Using PBEsol in the unnamed plane-wave code, we calculated the band gap and bulk modulus of 7 crystals that contain tin, and the results are listed below. The mean atomic mass is not a calculated result. It follows directly from the formula.

```
crystal,structure,band gap (eV),bulk modulus (GPa),mean atomic mass (u)
Pt3Sn,Pm-3m,0.00,230,175.99
ZnSnSb2,P-4m2,0.00,48,106.90
Nb2SnC,P6_3/mmc,0.00,177,79.13
SnS,Cmcm,0.03,41,75.38
Ca3SnH2,Cmcm,0.06,38,40.16
PbSnS2,R-3m,0.24,60,97.51
SnClF,Pnma,3.17,14,57.72
```

A higher bulk modulus mostly comes with a smaller band gap in this table, though not in every case. Exceptions exist. Take PbSnS2: its bulk modulus, 60 GPa, is higher than that of SnS, 41 GPa. Yet its band gap, 0.24 eV, is larger than that of SnS, 0.03 eV.